The band gaps given here for 17 crystals that contain rubidium are results of HSE06 calculations run in VASP 6.6.1. Structure relaxation had been done separately with PBEsol. Unlike the other columns, the mean atomic mass is not calculated but taken from the formula.

| crystal | mean atomic mass (u) | band gap (eV) |
|---|---|---|
| CsRbSnI6 (P4_2/mmc) | 122.1 | 0.643 |
| RbAu3PI (P3m1) | 139.0 | 0.659 |
| Rb2Pd3Te4 (Fddd) | 111.2 | 1.002 |
| RbBiTe2 (P6_3/mmc) | 137.4 | 1.532 |
| CsRbAu2Te2 (Pmm2) | 144.6 | 1.660 |
| Cs3RbO2 (R-3m) | 86.0 | 1.679 |
| RbTiCuN2 (P-4m2) | 45.0 | 1.880 |
| Rb4TiPtBr12 (P-3m1) | 85.8 | 2.353 |
| CsRbSnBr6 (F-43m) | 90.7 | 2.354 |
| Rb2Pd3S4 (Fddd) | 68.7 | 2.499 |
| Rb4TiSe4 (P-43m) | 78.4 | 3.209 |
| RbScTiO4 (I4mm) | 34.6 | 3.691 |
| RbYTiO4 (I4mm) | 40.9 | 4.143 |
| RbTcO4 (I4_1/a) | 41.1 | 4.907 |
| RbAlO2 (Fd-3m) | 36.1 | 5.068 |
| RbBr (rock salt) | 82.7 | 5.560 |
| RbAsF6 (R-3) | 34.3 | 7.691 |

The values of band gap span from 7.691 eV for RbAsF6 down to 0.643 eV for CsRbSnI6. As a tendency, the mean atomic mass and the band gap move in opposite directions. An exception appears when RbBr is compared with RbScTiO4. With a mean atomic mass of 82.7 u against 34.6 u, RbBr has the higher mean atomic mass, while its band gap (5.560 eV) is larger than that of RbScTiO4 (3.691 eV). Crystals that contain tellurium, 3 in number, have a mean band gap of 1.398 eV, while the rest average 3.310 eV. With a mean atomic mass of 34.6 u, RbScTiO4 is close to RbAsF6 at 34.3 u. The band gap of RbScTiO4, 3.691 eV, differs clearly from the 7.691 eV of RbAsF6.